For 6 crystals with the half-Heusler structure, this entry gives lattice parameter a and band gap as obtained from PBEsol+SOC calculations in VASP 6.6.1. Only the formula is needed for the mean atomic mass, which is therefore not a result of the calculations.

```
crystal  mean atomic mass (u)  a (Å)  band gap (eV)
ScNiSb                  75.14   6.04           0.23
ScPtSb                 120.60   6.31           0.52
ScAuSn                 120.21   6.41           0.00
ScPdSb                  91.05   6.29           0.23
LuAuSn                 163.55   6.55           0.00
MgAuSn                 113.33   6.40           0.00
```

Of the crystals listed, LuAuSn has the largest lattice parameter a, 6.55 Å, and ScNiSb the smallest, 6.04 Å. In most cases, a crystal whose mean atomic mass is higher also has a larger lattice parameter a. ScPtSb runs against this tendency: its mean atomic mass of 120.60 u is higher than that of ScAuSn (120.21 u), yet its lattice parameter a, 6.31 Å, is smaller than the 6.41 Å of ScAuSn. With each step down the group, the lattice parameter a increases: ScNiSb 6.04 Å, ScPdSb 6.29 Å, ScPtSb 6.31 Å. A mean lattice parameter a of 6.45 Å holds for the 3 crystals that contain tin. For the remaining crystals it is 6.21 Å.